I calculated the volume per atom and density of 13 crystals that contain neodymium with PBE. The program used was VASP 6.6.1. The results are collected in the table. The mean atomic mass depends only on the chemical formula. It is therefore not a calculated property.

| crystal | structure | volume per atom (Å³) | density (g/cm³) | mean atomic mass (u) |
|---|---|---|---|---|
| BaNd | rock salt | 47.2 | 5.0 | 141 |
| BaNd | Fd-3m | 45.6 | 5.1 | 141 |
| NdPbI4 | P4/mmm | 40.4 | 5.9 | 143 |
| Nd3Si2I | P-62m | 39.7 | 4.3 | 103 |
| NdPbI4 | F-43m | 37.7 | 6.3 | 143 |
| Nd2Y2Cl | P6mm | 36.9 | 4.5 | 100 |
| Nd3BeCl | P4/mmm | 35.5 | 4.5 | 95 |
| Nd3Si2I | Immm | 34.8 | 4.9 | 103 |
| Nd4O | Cmmm | 28.7 | 6.9 | 119 |
| NdHf | Fd-3m | 27.4 | 9.8 | 161 |
| Nd4O | Cmcm | 27.0 | 7.3 | 119 |
| NdO | WC type | 16.4 | 8.1 | 80 |
| NdRh3B | Pm-3m | 15.4 | 10.0 | 93 |

The largest volume per atom in the table belongs to BaNd (rock salt) (47.2 Å³). The smallest volume per atom belongs to NdRh3B (15.4 Å³). In most cases, a higher density goes with a smaller volume per atom. Comparing NdPbI4 (P4/mmm) and Nd3BeCl shows an exception. The density is higher for NdPbI4 (P4/mmm) (5.9 g/cm³) than for Nd3BeCl (4.5 g/cm³). The volume per atom, however, is larger for NdPbI4 (P4/mmm) (40.4 Å³) than for Nd3BeCl (35.5 Å³). Density is the mean atomic mass over the volume per atom. For NdPbI4 (P4/mmm), the volume per atom is larger than for Nd3BeCl. However, the mean atomic mass of NdPbI4 (P4/mmm) is 143 u, while that of Nd3BeCl is only 95 u. This higher mass makes NdPbI4 (P4/mmm) the denser of the two. I split the table into two groups. The 3 crystals that contain oxygen have a mean volume per atom of 24.0 Å³. For the rest, the mean is 36.1 Å³.